### Comparing crystals that contain copper by density of states near the Fermi level and Fermi velocity

Using r2SCAN in VASP 6.6.1, we calculated the density of states near the Fermi level and Fermi velocity of 10 crystals that contain copper, and the results are collected in the table below. The structures used here come from an earlier relaxation with PBEsol, a different method from the one used for the values. The mean atomic mass in the table is not a calculated result, but follows directly from each formula.

```json
[
  {"crystal": "AlCu2Ag", "structure": "F-43m", "DOS within 0.2 eV of the Fermi level (states/eV per atom)": 0.3, "mean atomic mass (u)": 65.5, "mean Fermi velocity (×10⁵ m/s)": 13.0},
  {"crystal": "CuSn3", "structure": "C2/m", "DOS within 0.2 eV of the Fermi level (states/eV per atom)": 0.4, "mean atomic mass (u)": 104.9, "mean Fermi velocity (×10⁵ m/s)": 12.3},
  {"crystal": "InCuAuSn", "structure": "P3m1", "DOS within 0.2 eV of the Fermi level (states/eV per atom)": 0.3, "mean atomic mass (u)": 123.5, "mean Fermi velocity (×10⁵ m/s)": 11.3},
  {"crystal": "CuAuSb2", "structure": "P-3m1", "DOS within 0.2 eV of the Fermi level (states/eV per atom)": 0.4, "mean atomic mass (u)": 126.0, "mean Fermi velocity (×10⁵ m/s)": 8.2},
  {"crystal": "AlNiCuAg", "structure": "P4mm", "DOS within 0.2 eV of the Fermi level (states/eV per atom)": 0.4, "mean atomic mass (u)": 64.3, "mean Fermi velocity (×10⁵ m/s)": 7.2},
  {"crystal": "AlCuIr", "structure": "P3m1", "DOS within 0.2 eV of the Fermi level (states/eV per atom)": 0.4, "mean atomic mass (u)": 94.2, "mean Fermi velocity (×10⁵ m/s)": 6.0},
  {"crystal": "Ta2Cu", "structure": "P4/mmm", "DOS within 0.2 eV of the Fermi level (states/eV per atom)": 0.6, "mean atomic mass (u)": 141.8, "mean Fermi velocity (×10⁵ m/s)": 5.0},
  {"crystal": "CoCu3", "structure": "P4/mmm", "DOS within 0.2 eV of the Fermi level (states/eV per atom)": 0.5, "mean atomic mass (u)": 62.4, "mean Fermi velocity (×10⁵ m/s)": 4.8},
  {"crystal": "CuRh", "structure": "P3m1", "DOS within 0.2 eV of the Fermi level (states/eV per atom)": 1.0, "mean atomic mass (u)": 83.2, "mean Fermi velocity (×10⁵ m/s)": 3.6},
  {"crystal": "NiCuRhRu", "structure": "F-43m", "DOS within 0.2 eV of the Fermi level (states/eV per atom)": 1.0, "mean atomic mass (u)": 81.6, "mean Fermi velocity (×10⁵ m/s)": 1.9}
]
```

Of all the crystals here, AlCu2Ag has the highest Fermi velocity, at 13.0 ×10⁵ m/s, and NiCuRhRu the lowest Fermi velocity, at 1.9 ×10⁵ m/s. As a loose trend, the density of states near the Fermi level is lower in those crystals whose Fermi velocity is higher. The trend is not without exceptions. The Fermi velocity of CuSn3 is higher than that of InCuAuSn, 12.3 ×10⁵ m/s compared with 11.3 ×10⁵ m/s, but the density of states near the Fermi level of CuSn3 is higher: 0.4 states/eV per atom against 0.3 states/eV per atom.